**Overview of the Fermi velocity and maximum atomic spin moment of crystals that contain platinum**

This table gives the Fermi velocity and maximum atomic spin moment of 12 crystals that contain platinum. All values were calculated with r2SCAN using VASP. All calculations used structures that had previously been relaxed with PBE.

<table>
<tr><th>crystal</th><th>structure</th><th>mean Fermi velocity (×10⁵ m/s)</th><th>max. spin moment of an atom (μB)</th></tr>
<tr><td>DyPtBi</td><td>half-Heusler</td><td>0.51</td><td>4.72</td></tr>
<tr><td>NiPt2Ru</td><td>P4/mmm</td><td>2.70</td><td>1.17</td></tr>
<tr><td>Fe2NiPt</td><td>P2/m</td><td>3.37</td><td>3.04</td></tr>
<tr><td>GaFeNiPt</td><td>F-43m</td><td>3.53</td><td>3.23</td></tr>
<tr><td>NiPt</td><td>P4/nmm</td><td>3.64</td><td>0.85</td></tr>
<tr><td>NiCu2Pt</td><td>Cmmm</td><td>3.73</td><td>0.79</td></tr>
<tr><td>Mn2PdPt</td><td>P4mm</td><td>3.74</td><td>3.66</td></tr>
<tr><td>Co2PdPt</td><td>Cmmm</td><td>3.79</td><td>2.16</td></tr>
<tr><td>NiPt</td><td>P4/mmm</td><td>3.99</td><td>0.93</td></tr>
<tr><td>FePt</td><td>R-3m</td><td>4.60</td><td>3.12</td></tr>
<tr><td>MnFePt2</td><td>I-4m2</td><td>4.85</td><td>3.95</td></tr>
<tr><td>MnFePt2</td><td>Pmmm</td><td>5.08</td><td>3.95</td></tr>
</table>

Of the crystals in the table, MnFePt2 (Pmmm) has the highest Fermi velocity (5.08 ×10⁵ m/s) and DyPtBi the lowest (0.51 ×10⁵ m/s). The Fermi velocity and the maximum atomic spin moment do not appear to be related in any clear way here.